## Crystals of four elements: effective electron mass, minimum direct gap and effective hole mass

The table lists the effective electron mass, minimum direct gap and effective hole mass of 9 crystals of four elements, calculated with RPBE in SIESTA 5.4.2. Structures were not relaxed with the method used here but earlier, with LDA. Mean atomic masses come straight from the formula, not from the calculations.

| crystal | structure | electron mass (mₑ) | mean atomic mass (u) | minimum direct gap (eV) | hole mass (mₑ) |
|---|---|---|---|---|---|
| NaAg2PS4 | I-42m | 0.3 | 49.74 | 2.36 | 0.65 |
| BaCaTi2O6 | Pm | 0.7 | 36.91 | 2.27 | 1.21 |
| Sc3AlInN5 | I4mm | 0.2 | 34.67 | 0.34 | 0.35 |
| NaNbAg2S4 | I-42m | 0.5 | 57.48 | 0.96 | 0.77 |
| NaAg2AsS4 | I-42m | 0.3 | 55.24 | 1.31 | 0.69 |
| Al2Ga2InAs5 | Imm2 | 0.1 | 68.28 | 1.18 | 0.18 |
| Ca2TaAlO6 | I4/m | 1.3 | 38.41 | 4.20 | 1.91 |
| BaCaHf2O6 | Pm | 0.5 | 63.04 | 3.91 | 1.70 |
| BaCaZr2O6 | Pm | 0.6 | 45.59 | 3.50 | 1.68 |

A larger effective hole mass mostly goes with a larger minimum direct gap in this table. Against this tendency, NaNbAg2S4 has a larger effective hole mass than NaAg2PS4 (0.77 mₑ against 0.65 mₑ) and still a smaller minimum direct gap (0.96 eV against 2.36 eV).

The series BaCaTi2O6 2.27 eV, BaCaZr2O6 3.50 eV, BaCaHf2O6 3.91 eV replaces one element by the next in its group, and each step raises the minimum direct gap. For the minimum direct gap, the extremes are Ca2TaAlO6 at 4.20 eV and Sc3AlInN5 at 0.34 eV.